**Calculated effective electron mass and minimum direct gap of crystals of four elements**

Listed here are 7 crystals of four elements with their effective electron mass and minimum direct gap. The values come from calculations with PBE, run in VASP. Being fixed by the formula, the mean atomic mass is listed for reference and was not calculated.

```
crystal             electron mass (mₑ)  mean atomic mass (u)  minimum direct gap (eV)
Ba2ZrSi2O8 (P4bm)                0.498                  42.3                      4.6
NaScHf2O6 (Amm2)                 0.620                  52.1                      3.6
Sr2HfPbO6 (C2/m)                 0.389                  65.7                      2.0
Na2NbSbO6 (P4/mmm)               0.245                  35.7                      1.6
SiGe7Sn2C10 (C2)                 0.350                  44.7                      1.5
Mg2Zn2GeO5 (R3m)                 0.275                  33.2                      1.1
La2SnPbS6 (I4/m)                 0.877                  79.6                      1.0
```

The minimum direct gap ranges from 1.0 eV for La2SnPbS6 to 4.6 eV for Ba2ZrSi2O8. Across these crystals, effective electron masses and minimum direct gaps vary without evident connection.